This table gives the formation energy and density of 15 crystals that contain nitrogen, as obtained from SevenNet-l3i5 calculations carried out in SevenNet 0.13.0.

```
crystal           formation energy (eV/atom)  density (g/cm³)
YScInN3 (Imm2)                         -1.10              6.1
InNO4 (P3_221)                         -0.47              5.0
Hf3Ti2N5 (Immm)                        -1.77             10.6
Sc3GaN4 (Cmmm)                         -1.46              4.8
LaHfNO2 (Imma)                         -2.83              8.6
Sc3In5N8 (P-42m)                       -0.57              5.5
Nb2CrN3 (P-6m2)                        -0.72              7.6
Nb3Al3N8 (Pm)                          -0.97              4.1
Sc2AlBN4 (Pm)                          -1.25              3.8
Si3N4 (P31c)                           -1.14              3.1
Ga2InN3 (Cmc2_1)                       -0.31              6.3
TaNb2N3 (P-3m1)                        -0.90             10.3
ScGa2BN4 (Pm)                          -0.69              4.8
BaSrNCl (R3m)                          -1.40              4.4
MgZnSi2P3N (P1)                        -0.43              3.0
```

We find no clear connection between the density and the formation energy for these crystals. The density ranges from 3.0 g/cm³ for MgZnSi2P3N to 10.6 g/cm³ for Hf3Ti2N5.